For 11 crystals that contain oxygen, the volume per atom and maximum atomic spin moment were calculated with PBE+U. The program used was VASP. The table below shows the results.

| crystal | volume per atom (Å³) | max. spin moment of an atom (μB) |
|---|---|---|
| KMnAl10O17 (R3m) | 11.2 | 4.13 |
| Ca2V3Ag2O10 (I4/mmm) | 11.8 | 0.46 |
| LiCr2BiO6 (Cmm2) | 12.7 | 2.14 |
| Na2Nb2MnO7 (Cmcm) | 12.9 | 4.63 |
| Zn4Co6O13 (Fmm2) | 13.4 | 2.94 |
| KCrGe3O8 (P-1) | 14.4 | 2.93 |
| BaLaCoO4 (Aea2) | 14.7 | 2.90 |
| MnTl4Fe3O8 (C2/m) | 14.9 | 4.27 |
| Ba2VSi2O8 (P4bm) | 15.1 | 1.04 |
| Rb2FeSe2O6 (R-3m) | 17.0 | 3.76 |
| Cs2Rb2Co2O5 (C2/c) | 21.7 | 2.88 |

The maximum atomic spin moment does not follow the volume per atom in any clear way for these crystals. MnTl4Fe3O8 and Ba2VSi2O8 have nearly the same volume per atom (14.9 Å³ and 15.1 Å³), but clearly different maximum atomic spin moments (4.27 μB and 1.04 μB).